What you see in the table are the net spin moment per atom outside the frozen 4f shells and volume per atom of 8 crystals that contain manganese, calculated with PBE using VASP. The column with the mean atomic mass needs no calculation at all. You can read it off the formula.

```
crystal,mean atomic mass (u),"net moment per atom, without frozen 4f (μB)",volume per atom (Å³)
TmMn3Cd2 (P6/mmm),93.09,0.68,18.9
Li2NdMnCu (P4/nmm),55.32,0.00,19.0
DyMnAl3 (P4/mmm),59.68,0.12,17.8
Er3Mn6Ge2 (Im-3m),88.79,1.41,16.8
PrMn5Ga7 (Cm),69.51,0.00,15.6
DyMnZn3 (Cmcm),82.72,0.70,18.4
HoMnAl4 (Cmcm),54.63,0.00,17.8
La2ErMn8C6 (Fmmm),56.27,0.00,11.6
```

If you sort by net spin moment per atom outside the frozen 4f shells, the mean atomic mass tends to climb along with it. It is a tendency, not a strict rule. Not every pair fits. For DyMnAl3 the net spin moment per atom outside the frozen 4f shells is 0.12 μB and for PrMn5Ga7 it is 0.00 μB, so DyMnAl3 is ahead there. Its mean atomic mass, however, is lower: 59.68 u for DyMnAl3, 69.51 u for PrMn5Ga7.